The table below lists density and density of states near the Fermi level for 12 crystals of space group Pmn2_1, calculated with PBE in VASP 6.6.1.

```
crystal   density (g/cm³)  DOS within 0.2 eV of the Fermi level (states/eV per atom)
AlNiPtAs              9.7                                                      0.318
IrRuSi2              10.5                                                      0.319
InNiCuSn              8.3                                                      0.389
CoIrSi2               9.7                                                      0.418
CoPdB2                8.4                                                      0.453
ZrCoSi2               6.0                                                      0.455
AlNiPdBi              9.5                                                      0.507
NiCuPdSn              9.8                                                      0.514
InNi2Bi              10.2                                                      0.672
Cr2PI                 5.5                                                      0.673
CrFeBAs               7.0                                                      0.818
IrTeSe                9.9                                                      0.821
```

IrTeSe has the highest density of states near the Fermi level here, at 0.821 states/eV per atom, and AlNiPtAs the lowest, at 0.318 states/eV per atom. Across these crystals, the density of states near the Fermi level does not follow the density in any obvious way. The 3 crystals that contain silicon have a mean density of states near the Fermi level of 0.397 states/eV per atom, the others one of 0.574 states/eV per atom. PBE usually gives volumes slightly larger than measured, and so densities that are slightly too low.